**Crystals of space group Cmcm that contain germanium: formation energy and net spin moment per atom outside the frozen 4f shells**

The table below lists formation energy and net spin moment per atom outside the frozen 4f shells for 6 crystals of space group Cmcm that contain germanium, calculated with PBE in VASP 6.6.1. Mean atomic mass is taken from the formula and is not an output of the calculations.

| crystal | formation energy (eV/atom) | mean atomic mass (u) | net moment per atom, without frozen 4f (μB) |
|---|---|---|---|
| TmFe6Si2Ge4 | -0.31 | 65 | 0.682 |
| DyFe6Ge6 | -0.28 | 72 | 0.881 |
| Ho2CoSi3Ge | -0.55 | 78 | 0.000 |
| PrTb2Co2Ge3 | -0.66 | 99 | 0.159 |
| Er3Mn2Ge3 | -0.62 | 104 | 0.000 |
| Er3Fe2Ge3 | -0.63 | 104 | 0.000 |

Crystals with a larger net spin moment per atom outside the frozen 4f shells mostly have a lower mean atomic mass. DyFe6Ge6 and TmFe6Si2Ge4 do not fit this pattern. Net spin moment per atom outside the frozen 4f shells is larger for DyFe6Ge6 (0.881 μB against 0.682 μB), while its mean atomic mass is higher (72 u against 65 u). Averaged over the 3 crystals that contain iron, net spin moment per atom outside the frozen 4f shells is 0.521 μB. Over the other crystals it is 0.053 μB.